# Calculated Poisson's ratio and basal-plane phonon-limited resistivity at 300 K for crystals that contain hafnium

This table gathers calculated Poisson's ratio and basal-plane phonon-limited resistivity at 300 K for 15 crystals that contain hafnium. The calculations were done in the unnamed plane-wave code with PBEsol.

```
crystal            Poisson's ratio  basal-plane phonon-limited resistivity at 300 K (μΩ cm)
HfAlWC (P-6m2)               0.235                                                     51.5
HfMoPC (P3m1)                0.263                                                     36.6
Hf2CO (P-3m1)                0.255                                                     56.1
HfTa3Al2C2 (P3m1)            0.225                                                     16.0
Zr3HfN4 (P-6m2)              0.245                                                     27.6
Hf2PC (P-3m1)                0.310                                                     79.0
Zr3HfAl2C2 (P3m1)            0.202                                                     13.6
ZrHfNb2N4 (P-6m2)            0.262                                                     34.6
Hf2Al3Rh (R-3m)              0.249                                                     47.6
HfNbV2N4 (P3m1)              0.258                                                     19.6
ZrHf2C2N (P3m1)              0.195                                                      9.5
Hf3C2N (P-3m1)               0.192                                                      8.6
HfTa3C4 (P4/mmm)             0.221                                                     21.0
HfNbC2 (I4_1/amd)            0.205                                                     18.4
YHfN2 (R-3m)                 0.206                                                     11.2
```

As a rule of thumb for this table, the basal-plane phonon-limited resistivity at 300 K is higher in crystals whose Poisson's ratio is higher. Not every pair fits. HfNbV2N4 has a Poisson's ratio of 0.258 and HfAlWC one of 0.235, so the Poisson's ratio of HfNbV2N4 is higher, but the basal-plane phonon-limited resistivity at 300 K of HfNbV2N4 is lower: 19.6 μΩ cm, compared with 51.5 μΩ cm for HfAlWC.